### Calculated longitudinal speed of sound and lattice parameter c of crystals of the CdI2 type

This table gives the longitudinal speed of sound and lattice parameter c of 6 crystals of the CdI2 type. The values come from PET-MAD-S 1.6 calculations run in UPET.

| crystal | longitudinal speed of sound (km/s) | c (Å) |
|---|---|---|
| V2C | 7.933 | 4.535 |
| Cu2Ir | 4.630 | 6.302 |
| Mg2Pb | 3.232 | 7.513 |
| Nb2C | 6.035 | 5.016 |
| Al2Sn | 3.854 | 7.139 |
| Ta2C | 5.248 | 4.927 |

The longitudinal speed of sound ranges from 3.232 km/s for Mg2Pb to 7.933 km/s for V2C. As a rule, a higher longitudinal speed of sound comes with a smaller lattice parameter c. The trend is clear but not strict.

Against the trend, the lattice parameter c of Nb2C is larger than that of Ta2C, at 5.016 Å against 4.927 Å. This holds although the longitudinal speed of sound of Nb2C is higher, at 6.035 km/s against 5.248 km/s. Consider the series V2C 7.933 km/s, Nb2C 6.035 km/s, Ta2C 5.248 km/s. One element moves down its group, and the longitudinal speed of sound falls at every step.